## Table of Fermi velocities for crystals of space group Pmm2

For 6 crystals of space group Pmm2, the Fermi velocities were calculated with r2SCAN, using VASP 6.6.1, and are listed below. The structures used here come from a prior relaxation with LDA. The mean atomic mass is taken from the formula, not calculated.

```
crystal  mean atomic mass (u)  mean Fermi velocity (×10⁵ m/s)
Ru2SbS                     89                            3.88
Ru2AsS                     77                            3.94
LiInTeO                    66                            4.57
Ru2PS                      66                            3.45
Ti2SeS                     52                            2.44
NaTiSeS                    45                            0.89
```

The mean atomic mass and the Fermi velocity tend to rise together: where the mean atomic mass is higher, the Fermi velocity is mostly higher as well. The tendency does not hold for Ru2SbS compared with LiInTeO. Although the mean atomic mass of Ru2SbS is higher, at 89 u against 66 u, its Fermi velocity of 3.88 ×10⁵ m/s is lower than the 4.57 ×10⁵ m/s of LiInTeO.

The Fermi velocity ranges from 0.89 ×10⁵ m/s for NaTiSeS to 4.57 ×10⁵ m/s for LiInTeO. The 3 crystals that contain ruthenium have a mean Fermi velocity of 3.76 ×10⁵ m/s, the others a mean of 2.63 ×10⁵ m/s. Along Ru2PS 3.45 ×10⁵ m/s, Ru2AsS 3.94 ×10⁵ m/s, Ru2SbS 3.88 ×10⁵ m/s, where only one element changes down its group, the Fermi velocity shows no steady trend.